Computed values of mean nearest-neighbour distance and minimum direct gap for crystals that contain gallium

The table lists the mean nearest-neighbour distance and minimum direct gap of 10 crystals that contain gallium, calculated with rSCAN in GPAW 26.7.0.

| crystal | mean nearest-neighbour distance (Å) | minimum direct gap (eV) |
|---|---|---|
| LuAl2GaO6 (Cm) | 1.829 | 4.00 |
| GaAlN2 (R3m) | 1.905 | 3.23 |
| ScAl2GaN4 (P3m1) | 1.924 | 3.51 |
| GaN (wurtzite) | 1.964 | 2.32 |
| GaN (zinc blende) | 1.965 | 2.15 |
| GaBP2 (R3m) | 2.079 | 1.42 |
| ScGa3N4 (Pm-3m) | 2.152 | 0.42 |
| GaP (wurtzite) | 2.369 | 1.72 |
| GaAs (wurtzite) | 2.457 | 0.92 |
| Ga3Sb2As (I-4m2) | 2.572 | 0.33 |

As a tendency, the minimum direct gap is smaller in those crystals whose mean nearest-neighbour distance is larger. ScAl2GaN4 and GaAlN2 depart from this pattern. The mean nearest-neighbour distance is larger for ScAl2GaN4 (1.924 Å) than for GaAlN2 (1.905 Å), yet the minimum direct gap of ScAl2GaN4, at 3.51 eV, is larger than the 3.23 eV found for GaAlN2.